This table collects electron affinity and mean nearest-neighbour distance for 16 sheets that contain bismuth, all obtained from PBE calculations in CP2K.

| crystal | electron affinity (eV) | mean nearest-neighbour distance (Å) |
|---|---|---|
| NbBiSe2S2 | 5.3 | 2.5346 |
| BiClO | 5.2 | 2.6104 |
| GaGeBiSe4 | 4.9 | 2.6436 |
| GeBiSbSe4 | 5.0 | 2.7513 |
| InGeBiSe4 | 5.1 | 2.7563 |
| Bi4Sb2S9 | 5.6 | 2.7569 |
| BiTeCl | 4.4 | 2.7706 |
| Bi2Sb2Te2SeS3 | 5.3 | 2.7879 |
| BiSb3Se6 | 5.0 | 2.8344 |
| Bi4Sb2Se9 | 5.3 | 2.8922 |
| BiSb3Te4S2 | 4.4 | 2.9747 |
| BiSb3Te4SeS | 4.5 | 2.9888 |
| Bi3SbTe6 | 4.3 | 3.0049 |
| LuBiI6 | 3.7 | 3.0214 |
| YBiI6 | 3.7 | 3.0564 |
| Bi4Sb2Te9 | 3.8 | 3.0984 |

Sorting by electron affinity shows a tendency: a larger electron affinity is usually paired with a smaller mean nearest-neighbour distance. Bi4Sb2Se9 departs from the tendency relative to GaGeBiSe4: a larger electron affinity (5.3 eV against 4.9 eV) with a larger mean nearest-neighbour distance (2.8922 Å against 2.6436 Å). Of all entries, Bi4Sb2Te9 has the largest mean nearest-neighbour distance (3.0984 Å). The smallest belongs to NbBiSe2S2 (2.5346 Å).